The table lists the density of states near the Fermi level and work function of 10 films with (10-10) faces, all calculated with PBE in CP2K. Structure relaxation was done first, with PBEsol, and the values here build on those structures.

\begin{tabular}{lrrrr}
\hline
crystal & crystal structure & film & DOS within 0.2 eV of the Fermi level (states/eV per atom) & work function (eV) \\
\hline
In3Ni5Bi2(10-10) & – & 8 Å, Bi at the surface & 0.72 & 4.254 \\
ScHfSi(10-10) & P6\_3/mmc & 16.1 Å & 0.99 & 3.410 \\
AuPd(10-10) & R-3m & 6.5 Å & 0.97 & 5.213 \\
PtPb(10-10) & NiAs type & 14.9 Å & 0.55 & 4.045 \\
MoN(10-10) & NiAs type & 7.5 Å & 0.87 & 4.025 \\
Al3Pt2(10-10) & P-3m1 & 14.6 Å & 0.23 & 4.686 \\
CrPtSb2(10-10) & P-3m1 & 7.1 Å & 0.47 & 4.654 \\
InNi(10-10) & – & 8 Å, In at the surface & 0.67 & 4.138 \\
TiS(10-10) & NiAs type & 5.6 Å & 0.65 & 3.814 \\
NiS(10-10) & NiAs type & 8.8 Å & 0.71 & 5.161 \\
\hline
\end{tabular}

The highest density of states near the Fermi level belongs to ScHfSi(10-10), at 0.99 states/eV per atom, and the lowest density of states near the Fermi level to Al3Pt2(10-10), at 0.23 states/eV per atom. There is no clear pattern between work function and density of states near the Fermi level across these crystals. The mean density of states near the Fermi level is 0.42 states/eV per atom for the 3 crystals that contain platinum and 0.80 states/eV per atom for all the others.